**Computed values: band gap and bulk modulus of crystals of space group I-4**

Here we look at 10 crystals of space group I-4. For each one, the table gives the band gap and bulk modulus as calculated with r2SCAN using VASP.

```
crystal,band gap (eV),bulk modulus (GPa)
GeSnS4,2.607,19.4
GaPO4,5.526,27.5
In2CdS4,2.020,32.2
BeSO4,7.929,36.0
Al2CuAgTe4,1.568,52.0
GaInCu2Se4,0.319,64.1
Mg2SiPbP4,1.112,65.6
Cd2SiGeP4,1.624,78.7
Be2SiGeP4,1.103,95.6
BaSrAgSbO6,1.038,120.0
```

One trend stands out: when the bulk modulus is higher, the band gap is in most cases smaller. Looking closely, BeSO4 and GeSnS4 do not fit the pattern. The bulk modulus is 36.0 GPa for BeSO4 and 19.4 GPa for GeSnS4, while the band gap is 7.929 eV for BeSO4 and 2.607 eV for GeSnS4, so the band gap of BeSO4 is larger. Looking down the column, BeSO4 has the largest band gap in the table (7.929 eV), while GaInCu2Se4 has the smallest (0.319 eV). Splitting the table into two groups helps. Those that contain oxygen, 3 crystals in all, average 4.831 eV in band gap, compared with 1.479 eV for the rest.